**Crystals of space group R-3m that contain sulfur: lattice parameter a, minimum optical phonon frequency and maximum zone-centre phonon frequency without LO shift**

This table covers 10 crystals of space group R-3m that contain sulfur. For each, it gives the lattice parameter a, minimum optical phonon frequency and maximum zone-centre phonon frequency without LO shift, calculated with rVV10 in the unnamed code.

| crystal | a (Å) | min. optical phonon at Γ (cm⁻¹) | max. phonon at Γ, no LO shift (cm⁻¹) |
|---|---|---|---|
| Bi2Te2S | 4.34 | 35.47 | 183.24 |
| PbSb2Te2S2 | 4.25 | 30.58 | 225.39 |
| Bi2Sb2S3 | 4.20 | 29.08 | 232.12 |
| Hg2SeS | 4.05 | -95.06 | 173.12 |
| PbS2 | 4.02 | -40.56 | 228.05 |
| Sb2As2S3 | 3.92 | -83.52 | 267.56 |
| SnS2 | 3.72 | 24.88 | 329.88 |
| ZrS2 | 3.70 | 19.98 | 331.66 |
| HfS2 | 3.67 | 133.20 | 321.07 |
| Sb2P2S3 | 3.48 | -132.11 | 408.47 |

A trend links the two properties. When the lattice parameter a is larger, the maximum zone-centre phonon frequency without LO shift is usually lower. PbSb2Te2S2 and Hg2SeS go against this trend. The lattice parameter a of PbSb2Te2S2 is larger (4.25 Å against 4.05 Å). Yet its maximum zone-centre phonon frequency without LO shift is higher: 225.39 cm⁻¹ against 173.12 cm⁻¹. Bi2Te2S has the largest lattice parameter a, 4.34 Å. Sb2P2S3 has the smallest lattice parameter a, 3.48 Å. Negative entries in the table denote imaginary phonon frequencies. These indicate that the structure is not stable in this form.